This table gives the electron affinity, minimum direct gap and ionisation energy of 14 films with (110) faces, as obtained from PBE calculations carried out in CP2K. All structures were taken from an earlier relaxation with PBEsol.

| crystal | crystal structure | film | electron affinity (eV) | minimum direct gap (eV) | ionisation energy (eV) |
|---|---|---|---|---|---|
| Sc4GaN5(110) | C2/m | 5.9 Å | 2.4 | 1.060 | 3.418 |
| HfC(110) | zinc blende | 3.5 Å | 3.1 | 0.693 | 3.754 |
| YSc4N5(110) | I4/m | 20.4 Å | 3.7 | 0.250 | 3.872 |
| Sc3AlInN5(110) | I4mm | 6.7 Å | 2.9 | 0.998 | 3.890 |
| HfNiSi(110) | half-Heusler | 4.0 Å | 3.7 | 0.225 | 3.942 |
| AlN(110) | rock salt | 10.0 Å | 3.4 | 1.114 | 4.524 |
| InSb(110) | zinc blende | 4.6 Å | 3.7 | 1.357 | 4.734 |
| GaAlP2(110) | I-42d | 3.9 Å | 3.8 | 2.210 | 5.859 |
| ZrHfO4(110) | I4_1/a | 7.1 Å | 2.2 | 3.679 | 5.869 |
| Ga5B2N7(110) | – | 11 Å, B at the surface | 4.9 | 1.590 | 6.200 |
| LiF(110) | rock salt | 4.3 Å | 1.1 | 5.871 | 6.960 |
| Zn2GeO4(110) | I-42d | 10.1 Å | 6.0 | 1.826 | 7.807 |
| HfSiO4(110) | I4_1/amd | 7.0 Å | 3.6 | 4.260 | 7.872 |
| TaBO4(110) | I4_1/amd | 4.4 Å | 5.0 | 3.078 | 8.019 |

Of all entries, LiF(110) shows the largest minimum direct gap, at 5.871 eV, while HfNiSi(110) shows the smallest minimum direct gap, at 0.225 eV. Looking down the table, one sees that the ionisation energy mostly follows the minimum direct gap: crystals with a larger minimum direct gap usually have a higher ionisation energy. A comparison of Sc4GaN5(110) with HfNiSi(110) runs against this tendency: Sc4GaN5(110) has a larger minimum direct gap (1.060 eV against 0.225 eV), and yet its ionisation energy, 3.418 eV, is lower than the 3.942 eV of HfNiSi(110). For the 4 crystals that contain oxygen, the mean minimum direct gap comes to 3.211 eV. The other crystals give a mean of 1.537 eV.